Table of formation energy and bulk modulus, crystals that contain titanium

Calculated values (PET-OMAD-S, UPET) of the formation energy and bulk modulus are tabulated for 10 crystals that contain titanium.

```
crystal     structure  formation energy (eV/atom)  bulk modulus (GPa)
ZrTi4N5          R-3m                     -1.9383               260.9
TiTaNbN3         P3m1                     -1.4316               289.4
ScTi2B6          R-3m                     -1.0516               202.7
TiTaAl2Ru4       R-3m                     -0.7548               218.2
TiNbIr6         P-6m2                     -0.6611               319.4
TiWSeS           P3m1                     -0.6579               170.6
HfTi2MoSi8         Pm                     -0.5654               141.7
MgTiIn2N4       P-6m2                     -0.4942               153.4
Ti2AlGa          Pmmm                     -0.4682               113.7
TiAlW2         P4/mmm                      0.0745               181.8
```

Bulk modulus: maximum for TiNbIr6 (319.4 GPa), minimum for Ti2AlGa (113.7 GPa). Where the bulk modulus is higher, the formation energy is mostly lower. An exception is TiAlW2: its bulk modulus is higher than that of HfTi2MoSi8 (181.8 GPa against 141.7 GPa), yet its formation energy is higher (0.0745 eV/atom against -0.5654 eV/atom). A further exception is found for TiNbIr6 and ZrTi4N5: TiNbIr6 has the higher bulk modulus (319.4 GPa against 260.9 GPa), yet its formation energy is higher than that of ZrTi4N5 (-0.6611 eV/atom against -1.9383 eV/atom).